Calculated densities for crystals that contain oxygen

Below you find the densities for 10 crystals that contain oxygen. The numbers are calculated values. We used PET-OMat-S in UPET 0.3.1. The mean atomic mass is not a calculated result. It follows from the formula.

| crystal | density (g/cm³) | mean atomic mass (u) |
|---|---|---|
| CaNiSi2O6 (C2/c) | 3.68 | 25 |
| MgSiO3 (Cmcm) | 3.96 | 20 |
| TiCrO4 (Pmn2_1) | 4.02 | 27 |
| La3TiO6 (P-62m) | 4.56 | 56 |
| MnSnAs2O8 (C2/m) | 4.60 | 38 |
| Li2WO4 (spinel) | 5.51 | 37 |
| ScTaO4 (P2/c) | 6.71 | 48 |
| ZrSn3O8 (I-42m) | 6.71 | 48 |
| HfVO4 (P2_12_12) | 7.15 | 49 |
| LaO (rock salt) | 7.48 | 77 |

In most cases a higher density goes with a higher mean atomic mass. The tendency does not always hold. For ScTaO4 the density is 6.71 g/cm³, for La3TiO6 it is 4.56 g/cm³. The mean atomic mass of ScTaO4 is 48 u, which is lower than the 56 u of La3TiO6. The atoms of La3TiO6 are heavier, but La3TiO6 is the less dense of the two. They take up more room: 20.392 Å³ per atom, against 11.957 Å³ for ScTaO4. Density is mean atomic mass over volume per atom, so the extra room outweighs the extra mass. LaO has the highest density in the table, at 7.48 g/cm³. CaNiSi2O6 has the lowest density, at 3.68 g/cm³.